The table holds 10 crystals of space group C2 that contain nitrogen with their density, density of states near the Fermi level and lattice parameter b, all calculated with PBEsol using Quantum ESPRESSO.

| crystal | density (g/cm³) | DOS within 0.2 eV of the Fermi level (states/eV per atom) | b (Å) |
|---|---|---|---|
| Ta2W2MoN5 | 14.51 | 0.41 | 4.9847 |
| Nb2WCN2 | 10.75 | 0.12 | 5.0655 |
| TaNb2CN2 | 10.41 | 0.43 | 5.1258 |
| NbMoCN | 8.53 | 0.17 | 5.0550 |
| Os2N3F3 | 8.19 | 0.29 | 5.1367 |
| Nb2VCN2 | 7.56 | 0.52 | 5.0237 |
| HfTi5C2N2 | 6.64 | 0.75 | 5.2859 |
| Cu2IN | 5.79 | 0.69 | 5.0560 |
| Ti5NbC2N2 | 5.56 | 0.60 | 5.2461 |
| ZrTi5C2N2 | 5.36 | 0.76 | 5.3098 |

On the whole the density falls as the density of states near the Fermi level rises, with some exceptions. One exception is Ta2W2MoN5: its density of states near the Fermi level is higher than that of NbMoCN (0.41 states/eV per atom against 0.17 states/eV per atom), yet its density is higher (14.51 g/cm³ against 8.53 g/cm³). TaNb2CN2 and Os2N3F3 also go against the trend. TaNb2CN2 has the higher density of states near the Fermi level of the two (0.43 states/eV per atom against 0.29 states/eV per atom), but its density is higher than that of Os2N3F3 (10.41 g/cm³ against 8.19 g/cm³).